### Calculated volume per atom and density for crystals of two elements

Here we turn to 14 crystals of two elements. Their volume per atom and density, as calculated with revPBE in VASP 6.6.1, are listed in the table that follows. Unlike the other columns, the mean atomic mass is not calculated but simply read off from the formula.

```
crystal     structure  volume per atom (Å³)  density (g/cm³)  mean atomic mass (u)
BAs            P4/mmm                 13.18             5.40                    43
LiBr        rock salt                 22.21             3.25                    43
ScGe             Cmcm                 19.75             4.94                    59
MnAs        NiAs type                 16.77             6.43                    65
HfO2           rutile                 12.87             9.05                    70
Pd3B       Cu3Au type                 13.60            10.07                    83
NbAs           I4_1md                 17.92             7.78                    84
TaV              Cmmm                 16.34            11.78                   116
PdTe2       CdI2 type                 25.88             7.73                   121
InTe        rock salt                 32.05             6.28                   121
FePt           P4/mmm                 14.24            14.63                   125
In2Au    antifluorite                 25.85             9.13                   142
HgTe            I-4m2                 29.60             9.20                   164
Au2Pb     cubic Laves                 22.77            14.61                   200
```

The density ranges from 3.25 g/cm³ for LiBr up to 14.63 g/cm³ for FePt. On the whole, crystals with a higher mean atomic mass also tend to have a higher density, although the trend is not without exceptions. InTe is one case that doesn't fit. Its mean atomic mass of 121 u is higher than the 70 u of HfO2. Its density of 6.28 g/cm³ is lower than the 9.05 g/cm³ of HfO2. The lower density of InTe compared with HfO2 comes entirely from the room its atoms occupy, a volume per atom of 32.05 Å³ against 12.87 Å³. This more than offsets the heavier atoms of InTe, as density is mean atomic mass over volume per atom. Another case of this kind is PdTe2 set beside Pd3B: the mean atomic mass of PdTe2 is higher (121 u versus 83 u), whereas its density is lower, 7.73 g/cm³ against 10.07 g/cm³ for Pd3B. Here PdTe2 is less dense than Pd3B in spite of its heavier atoms. The explanation is the volume per atom, 25.88 Å³ for PdTe2 against 13.60 Å³ for Pd3B, since density is the mean atomic mass divided by this volume.